## Calculated maximum zone-centre phonon frequency without LO shift, formation energy and volume per atom for crystals of four elements

Here are 10 crystals of four elements with their maximum zone-centre phonon frequency without LO shift, formation energy and volume per atom. The values come from r2SCAN calculations run in the unnamed plane-wave code.

| crystal | max. phonon at Γ, no LO shift (cm⁻¹) | formation energy (eV/atom) | volume per atom (Å³) |
|---|---|---|---|
| TiRu2MoN4 (P3m1) | 627.55 | -0.210 | 10.09 |
| ZnCd2Se2S (I-4m2) | 272.27 | -0.801 | 25.56 |
| LaInCu2O4 (C2/m) | 663.91 | -1.850 | 15.90 |
| Cs2LiLaCl6 (Fm-3m) | 274.76 | -2.468 | 30.86 |
| Ga4SbAs2P (R3m) | 360.05 | -0.370 | 23.56 |
| HfSi2SnO8 (I-4m2) | 1018.43 | -2.878 | 10.70 |
| InBSbP (R3m) | 677.73 | 0.028 | 21.91 |
| Cd3Hg2Se2S3 (R3m) | 284.40 | -0.570 | 27.00 |
| CuGeAsTe (R3m) | 246.40 | -0.055 | 24.55 |
| BaSn2PbO6 (Amm2) | 701.53 | -2.011 | 13.92 |

Broadly, the crystals with a larger volume per atom are the ones with a lower maximum zone-centre phonon frequency without LO shift, though there are exceptions. One exception is Cs2LiLaCl6 compared with CuGeAsTe: the volume per atom of Cs2LiLaCl6 is larger (30.86 Å³ against 24.55 Å³), but its maximum zone-centre phonon frequency without LO shift is higher, at 274.76 cm⁻¹ against 246.40 cm⁻¹. Averaged over the 3 crystals that contain oxygen, the volume per atom is 13.51 Å³, compared with 23.36 Å³ for the others. At the top end for volume per atom is Cs2LiLaCl6 with 30.86 Å³. At the bottom is TiRu2MoN4 with 10.09 Å³.

Whether each of these crystals can actually be made isn't something these calculations reveal, and some of them exist only on paper.